The table below lists minimum direct gaps for 8 crystals of space group P4/mmm that contain sulfur. These are calculated values, obtained with PBE using GPAW. Before these calculations, the structures had been relaxed with a different method, PBEsol. Unlike the other columns, the mean atomic mass does not depend on the calculations. It is given by the formula.

```
crystal,minimum direct gap (eV),mean atomic mass (u)
Pb2SeS,0.2,131.4
Ba2SeS,2.0,96.4
Sr2SeS,2.3,71.6
Sr2SO,2.2,55.8
MgCdS2,1.5,50.2
Ca2SeS,2.1,47.8
Ca2SO,2.3,32.1
Li5AgSO2,2.6,23.0
```

On the whole, the minimum direct gap goes down as the mean atomic mass goes up: where the mean atomic mass is higher, the minimum direct gap is usually smaller. Sr2SeS and Ca2SeS are a case where the trend breaks. Although Sr2SeS has the higher mean atomic mass, at 71.6 u versus 47.8 u, its minimum direct gap is larger, at 2.3 eV versus 2.1 eV. The minimum direct gap is largest for Li5AgSO2, with 2.6 eV, and smallest for Pb2SeS, with 0.2 eV. If you take only the 3 crystals that contain oxygen, their mean minimum direct gap is 2.4 eV. For the others it is 1.6 eV. Going down the group in the series Ca2SeS 2.1 eV, Sr2SeS 2.3 eV, Ba2SeS 2.0 eV, the minimum direct gap does not change in one direction throughout.